We calculated the change in volume per atom and distance to the site's neighbours of 18 point defects in crystals that contain molybdenum with PET-OMat-S+D3(BJ), using UPET, and collect the results here.

| crystal | crystal structure | defect | change in volume (%) | mean distance to neighbours (Å) |
|---|---|---|---|---|
| WMoTe2Se2 | P-6m2 | 25% Bi, +1.2% biaxial strain in the (0001) plane | 1.68 | 2.9145 |
| WMoSeS3 | P3m1 | Bi-doped, cell of 24 atoms | 1.94 | 2.8661 |
| W2Mo2Se5S3 | P3m1 | Bi-doped, cell of 36 atoms | 2.75 | 2.8150 |
| Mo4TeSe4S3 | Cm | Sb-doped, cell of 24 atoms | 1.11 | 2.7408 |
| Mo2TeSe2S | P-3m1 | Sb-doped, cell of 36 atoms | 0.52 | 2.7378 |
| WMoTeSe3 | P3m1 | 16.7% In | 2.03 | 2.6982 |
| Mo4Te3S5 | Cm | 12.5% Sc | 0.73 | 2.5986 |
| Mo2TeSe3 | P3m1 | As-doped, cell of 24 atoms | -1.58 | 2.5753 |
| Mo4Te3SeS4 | Cm | Nb-doped, cell of 24 atoms | 0.26 | 2.5049 |
| WMoTe2S2 | P-6m2 | Nb-doped, cell of 24 atoms | 0.16 | 2.4868 |
| Mo2Se3S | P3m1 | Cl-doped, cell of 24 atoms | 0.62 | 2.4788 |
| WMoS4 | P-6m2 | Sc-doped, cell of 24 atoms | 1.06 | 2.4771 |
| MoS2 | P6_3/mmc | Zn-doped, cell of 54 atoms | 0.25 | 2.4664 |
| Mo2SeS3 | Pmm2 | Cl-doped, cell of 24 atoms | -0.69 | 2.4537 |
| MoTeSe | R3m | P-doped, cell of 48 atoms | -0.72 | 2.4523 |
| MoSe2 | P6_3/mmc | 25% P, −3% biaxial strain in the (0001) plane | -3.27 | 2.4182 |
| WMoO4 | P-6m2 | Nb-doped, cell of 24 atoms | 1.10 | 2.0955 |
| MoSeS | P-3m1 | N-doped, cell of 36 atoms | -0.60 | 2.0155 |

There is a tendency for the distance to the site's neighbours and the change in volume per atom to rise together, so a larger distance to the site's neighbours usually comes with a larger change in volume per atom. Compare As-doped Mo2TeSe3 and Nb-doped WMoO4. The distance to the site's neighbours is larger for As-doped Mo2TeSe3 (2.5753 Å against 2.0955 Å), but the change in volume per atom of As-doped Mo2TeSe3 is smaller (-1.58 % against 1.10 %), contrary to the trend. Averaged over the 7 crystals that contain tungsten, the change in volume per atom is 1.53 %. For the rest of the table it is -0.31 %. The distance to the site's neighbours of Cl-doped Mo2SeS3 (2.4537 Å) is close to that of MoSe2 with 25% P (2.4182 Å), yet their change in volume per atom differs clearly, at -0.69 % and -3.27 %. In this table, Bi-doped W2Mo2Se5S3 has the largest change in volume per atom, at 2.75 %, and MoSe2 with 25% P the smallest, at -3.27 %.